Mean nearest-neighbour distance and density in a set of crystals that contain tellurium

For 10 crystals that contain tellurium, the mean nearest-neighbour distance and density given below were calculated with SevenNet-0 using SevenNet 0.13.0. The mean atomic mass needs no calculation beyond the formula itself.

| crystal | mean nearest-neighbour distance (Å) | density (g/cm³) | mean atomic mass (u) |
|---|---|---|---|
| Cd5HgTe5Se (Cm) | 2.81 | 5.8 | 123.3 |
| CdTe (wurtzite) | 2.87 | 5.5 | 120.0 |
| Cd4Te3Se (Pmm2) | 2.79 | 5.4 | 113.9 |
| Mg2Cd3Te5 (R3m) | 2.83 | 4.8 | 102.4 |
| Sc2GaSbTe5Se (Pm) | 2.81 | 5.2 | 99.8 |
| Al2CuAgTe4 (P1) | 2.61 | 5.1 | 92.0 |
| MgSnTeSe (Ima2) | 2.78 | 5.0 | 87.4 |
| Zn4TeSe2S (Amm2) | 2.46 | 5.0 | 72.4 |
| TeO2 (P4_12_12) | 1.91 | 5.6 | 53.2 |
| Sr2MgTeO6 (P4/mmm) | 2.09 | 5.3 | 42.3 |

Comparing any two crystals, the one with the higher mean atomic mass usually has the larger mean nearest-neighbour distance too. The tendency does not hold for Cd5HgTe5Se and Mg2Cd3Te5. Although Cd5HgTe5Se has the higher mean atomic mass, 123.3 u compared with 102.4 u, its mean nearest-neighbour distance of 2.81 Å is smaller than the 2.83 Å of Mg2Cd3Te5. CdTe has the largest mean nearest-neighbour distance in the table, 2.87 Å, and TeO2 the smallest, 1.91 Å.